Calculated band gaps of crystals that contain oxygen

For 11 crystals that contain oxygen, the table gives the band gaps as PBE calculations in ABINIT 10.8.3 yield them. Before these calculations, the crystal structures had been relaxed with PBEsol. Unlike the other columns, the mean atomic mass needs no calculation, since the formula fixes it.

```
crystal           band gap (eV)  mean atomic mass (u)
SnSO (P4/nmm)              0.00                 55.59
NiO (rock salt)            0.00                 37.35
TiO2 (fluorite)            1.19                 26.62
HfGeO4 (Cmmm)              1.70                 52.52
TaSbO5 (I4mm)              2.04                 54.67
Sc2Ti2O7 (Fd-3m)           2.34                 27.06
ZrO2 (fluorite)            3.40                 41.07
LiTaO3 (R3c)               3.84                 47.18
ZrHfO4 (I4_1md)            4.31                 55.62
SrWO4 (I4_1/a)             4.42                 55.91
SiO2 (rutile)              5.41                 20.03
```

We find no clear connection between the mean atomic mass and the band gap among these crystals. TaSbO5 and ZrHfO4 have nearly the same mean atomic mass, 54.67 u and 55.62 u, but their band gap differs clearly: 2.04 eV against 4.31 eV.